**Table of elastic constant C11 and elastic constant C33 for crystals of space group R3m**

The table below lists the elastic constant C11 and elastic constant C33 of 13 crystals of space group R3m, calculated with PBEsol+D3 in SIESTA 5.4.2.

```
crystal    C11 (GPa)  C33 (GPa)
SiSnC2         345.2        392
ZnSiN2         331.4        374
MgGaInO4       231.5        235
CdZnS2         110.5        131
ZnCdSe2         89.1        103
MgCdS2          91.6         92
ZnCdTe2         77.1         85
MgGaInSe4       77.5         75
BiSbSe3        102.2         67
ZnSnSe2         71.2         63
In2TeSe         61.0         46
Al2TeSe         81.2         42
SiPbCS          86.3         34
```

The highest elastic constant C33 in the table belongs to SiSnC2, with 392 GPa. The lowest belongs to SiPbCS, with 34 GPa. In general, the higher the elastic constant C11, the higher the elastic constant C33, although the trend is not strict.

Compare SiPbCS and ZnCdTe2: the elastic constant C11 is 86.3 GPa for SiPbCS and 77.1 GPa for ZnCdTe2, so SiPbCS has the higher elastic constant C11. Its elastic constant C33, however, is lower: 34 GPa against 85 GPa. A further exception is BiSbSe3. Its elastic constant C11 is higher than that of ZnCdSe2 (102.2 GPa against 89.1 GPa), yet its elastic constant C33 is lower (67 GPa against 103 GPa). The mean elastic constant C33 is 267 GPa over the 3 crystals that contain silicon and 94 GPa over the rest.